# Computed densities of states near the Fermi level across crystals of three elements

The table lists densities of states near the Fermi level for 19 crystals of three elements, calculated with LDA in ABINIT 10.8.3. The geometries are those relaxed beforehand with PBEsol. The atomic mass column needs no calculation. Each value derives from the formula.

<table>
<tr><th>crystal</th><th>mean atomic mass (u)</th><th>DOS within 0.2 eV of the Fermi level (states/eV per atom)</th></tr>
<tr><td>GaAuO2 (R-3m)</td><td>74.7</td><td>0.08</td></tr>
<tr><td>AgBiTe2 (R-3m)</td><td>143.0</td><td>0.21</td></tr>
<tr><td>RuWO5 (Amm2)</td><td>52.1</td><td>0.24</td></tr>
<tr><td>MgZn2Ag (Heusler)</td><td>65.7</td><td>0.24</td></tr>
<tr><td>AgSbTe2 (R-3m)</td><td>121.2</td><td>0.26</td></tr>
<tr><td>AlSb2P3 (I-4m2)</td><td>60.6</td><td>0.27</td></tr>
<tr><td>SrLi2Ga2 (I4/mmm)</td><td>48.2</td><td>0.32</td></tr>
<tr><td>Mo2Si3C5 (P3m1)</td><td>33.6</td><td>0.34</td></tr>
<tr><td>AlCuO2 (R3m)</td><td>30.6</td><td>0.36</td></tr>
<tr><td>HfWC2 (P-3m1)</td><td>96.6</td><td>0.42</td></tr>
<tr><td>AgSnSb3 (Cm)</td><td>118.4</td><td>0.50</td></tr>
<tr><td>CsCrCl3 (P6_3/mmc)</td><td>58.3</td><td>0.56</td></tr>
<tr><td>TaMoC2 (P-3m1)</td><td>75.2</td><td>0.57</td></tr>
<tr><td>Ni3Pb2Se2 (R-3m)</td><td>106.9</td><td>0.61</td></tr>
<tr><td>TaNbMo2 (Cmm2)</td><td>116.4</td><td>0.65</td></tr>
<tr><td>BaCrO3 (cubic perovskite)</td><td>47.5</td><td>0.73</td></tr>
<tr><td>Nb3Al2W3 (R32)</td><td>110.5</td><td>0.92</td></tr>
<tr><td>CsCuCl3 (P6_3/mmc)</td><td>60.6</td><td>1.06</td></tr>
<tr><td>CoCu2Pt (Pmmm)</td><td>95.3</td><td>1.22</td></tr>
</table>

Knowing the density of states near the Fermi level of a crystal here says little about its mean atomic mass. The highest density of states near the Fermi level belongs to CoCu2Pt (1.22 states/eV per atom), the lowest to GaAuO2 (0.08 states/eV per atom). The mean density of states near the Fermi level is 0.88 states/eV per atom for the 3 crystals that contain copper and 0.43 states/eV per atom for all others.